Crystals of space group P4/nmm and their maximum atomic spin moment and lattice parameter a

For this table we took 6 crystals of space group P4/nmm and ran PBE+D3(BJ) calculations in VASP 6.6.1 to get their maximum atomic spin moment and lattice parameter a.

| crystal | max. spin moment of an atom (μB) | a (Å) |
|---|---|---|
| NdIO | 2.9 | 4.04 |
| GdBrO | 6.8 | 3.89 |
| Ca2FeClO3 | 3.4 | 3.80 |
| FeTe | 2.0 | 3.60 |
| CoS | 0.4 | 3.58 |
| Fe2TeSe | 1.9 | 3.55 |

For maximum atomic spin moment, the range ran from 0.4 μB for CoS up to 6.8 μB for GdBrO. When we lined up maximum atomic spin moment against lattice parameter a, the crystals with a larger maximum atomic spin moment mostly had a larger lattice parameter a too, though not in every case. One exception was GdBrO against NdIO. GdBrO had the larger maximum atomic spin moment (6.8 μB against 2.9 μB), yet its lattice parameter a was smaller, 3.89 Å against 4.04 Å. The 3 crystals that contain oxygen had a mean maximum atomic spin moment of 4.4 μB, compared with 1.4 μB for the others.